The table lists the band gap and mean nearest-neighbour distance of 9 single layers that contain iodine, calculated with PBE+D3(BJ) in VASP.

| crystal | band gap (eV) | mean nearest-neighbour distance (Å) |
|---|---|---|
| SrIBr | 4.43 | 3.14 |
| CdGeI4 | 1.97 | 3.01 |
| TeI | 0.82 | 2.90 |
| LaLuGeI2 | 0.30 | 3.03 |
| NbIN | 0.00 | 2.35 |
| TaMoAs2I2 | 0.00 | 2.64 |
| PdPtAsI | 0.00 | 2.56 |
| La2C2IBr | 0.00 | 2.32 |
| Fe2AsI | 0.00 | 2.49 |

In most cases, a crystal with a larger band gap also has a larger mean nearest-neighbour distance. CdGeI4 runs against this: its band gap is larger than that of LaLuGeI2 (1.97 eV against 0.30 eV), yet its mean nearest-neighbour distance is smaller (3.01 Å against 3.03 Å). The mean nearest-neighbour distance ranges from 2.32 Å for La2C2IBr to 3.14 Å for SrIBr.